### Calculated transverse speed of sound, shear modulus, longitudinal speed of sound and mean nearest-neighbour distance of crystals of three elements

I calculated the transverse speed of sound, shear modulus, longitudinal speed of sound and mean nearest-neighbour distance of 7 crystals of three elements with MACE-MPA-0, running MACE 0.3.16, and set out the values in the table below.

| crystal | transverse speed of sound (km/s) | shear modulus (GPa) | longitudinal speed of sound (km/s) | mean nearest-neighbour distance (Å) |
|---|---|---|---|---|
| CeNi4Pb (Cmmm) | 2.00 | 39.6 | 4.001 | 2.5512 |
| In6As5P (Cm) | 2.05 | 21.8 | 4.032 | 2.6465 |
| Co2CuW (P3m1) | 2.29 | 62.3 | 4.721 | 2.5169 |
| ScPdRu (Imma) | 2.32 | 44.0 | 4.999 | 2.7232 |
| Al8Cu3Ir (C2) | 2.82 | 43.5 | 5.764 | 2.5234 |
| NiWSi2 (P4/mmm) | 2.49 | 60.5 | 5.848 | 2.5546 |
| TiVSi2 (Pmm2) | 3.47 | 56.7 | 6.971 | 2.5468 |

On the whole, crystals with a higher longitudinal speed of sound also have a higher transverse speed of sound, although the rule is not without exceptions. I note an exception in NiWSi2 and Al8Cu3Ir. Although NiWSi2 has a higher longitudinal speed of sound (5.848 km/s) than Al8Cu3Ir (5.764 km/s), its transverse speed of sound of 2.49 km/s is lower than the 2.82 km/s found for Al8Cu3Ir. No crystal in the table exceeds TiVSi2 in transverse speed of sound (3.47 km/s), and none falls below CeNi4Pb (2.00 km/s).